### Crystals that contain tin, calculated elastic constant C12 and volume per atom

For 7 crystals that contain tin, the elastic constant C12 and volume per atom were calculated with r2SCAN using VASP 6.6.1. The results are given below.

| crystal | structure | C12 (GPa) | volume per atom (Å³) |
|---|---|---|---|
| CuPd2Sn | P4/mmm | 124.9 | 15.41 |
| TiSnO3 | P4mm | 90.7 | 13.22 |
| ZrNiSn | half-Heusler | 69.7 | 19.06 |
| Ti3Sn | Cu3Au type | 111.2 | 17.98 |
| Si2Sn | I-4m2 | 24.5 | 24.61 |
| GeSn | zinc blende | 38.2 | 28.79 |
| MgSn3S4 | Pm-3m | 19.4 | 22.94 |

Where the elastic constant C12 is higher, the volume per atom is usually smaller. GeSn and MgSn3S4 run against this tendency: GeSn has the higher elastic constant C12 (38.2 GPa against 19.4 GPa), yet its volume per atom is larger (28.79 Å³ against 22.94 Å³). The volume per atom ranges from 13.22 Å³ for TiSnO3 to 28.79 Å³ for GeSn.